# The lattice thermal conductivity at 300 K, formation energy and density of crystals of space group Imm2

The values in the table were not taken from experiment but calculated with PET-OMat-S+D3(BJ) in UPET 0.3.1: they gave the lattice thermal conductivity at 300 K, formation energy and density of 12 crystals of space group Imm2.

<table>
<tr><th>crystal</th><th>lattice thermal conductivity at 300 K (W/(m K))</th><th>formation energy (eV/atom)</th><th>density (g/cm³)</th></tr>
<tr><td>Zn2HgSe2S</td><td>2.2</td><td>-0.5169</td><td>6.1</td></tr>
<tr><td>Zn2CdSe2S</td><td>8.8</td><td>-0.6662</td><td>5.1</td></tr>
<tr><td>AuSi2P3</td><td>9.2</td><td>-0.1380</td><td>5.1</td></tr>
<tr><td>MgZn2Se2S</td><td>11.1</td><td>-0.9150</td><td>4.2</td></tr>
<tr><td>Al2InSbP2</td><td>12.9</td><td>-0.2820</td><td>4.0</td></tr>
<tr><td>Zn2BeSe2S</td><td>14.5</td><td>-0.7516</td><td>4.7</td></tr>
<tr><td>CuSi2P3</td><td>21.0</td><td>-0.2125</td><td>3.4</td></tr>
<tr><td>Al2InAsP2</td><td>23.4</td><td>-0.4037</td><td>3.7</td></tr>
<tr><td>Al2InP2N</td><td>25.4</td><td>-0.5508</td><td>3.7</td></tr>
<tr><td>In5AsP4</td><td>32.1</td><td>-0.1802</td><td>4.9</td></tr>
<tr><td>Al5AsP4</td><td>40.9</td><td>-0.5424</td><td>2.7</td></tr>
<tr><td>Ga5AsP4</td><td>41.3</td><td>-0.3783</td><td>4.4</td></tr>
</table>

In this table, the formation energy and the lattice thermal conductivity at 300 K showed no clear relation to each other.

Calculations of this kind did not show whether all of these crystals can be made, and some of them exist only on paper.